The table lists 6 single layers. For each crystal it gives the band gap and maximum atomic spin moment. All values were calculated with PBE in PySCF.

| crystal | band gap (eV) | max. spin moment of an atom (μB) |
|---|---|---|
| FeNiS2 | 0.0 | 1.306 |
| MnBiSbSe4 | 0.4 | 4.703 |
| FeCl3 | 0.6 | 3.977 |
| VBr3 | 0.0 | 2.297 |
| MnGa2S4 | 0.0 | 4.414 |
| MnBiSbS4 | 0.7 | 4.706 |

Crystals with a larger maximum atomic spin moment mostly have a larger band gap as well. This is a tendency, not a strict rule. MnBiSbSe4 and FeCl3 go against this tendency. MnBiSbSe4 has the larger maximum atomic spin moment, 4.703 μB against 3.977 μB. Yet its band gap is smaller, 0.4 eV against 0.6 eV. MnBiSbSe4 and MnBiSbS4 have nearly the same maximum atomic spin moment, 4.703 μB and 4.706 μB. Their band gap differs clearly, 0.4 eV against 0.7 eV.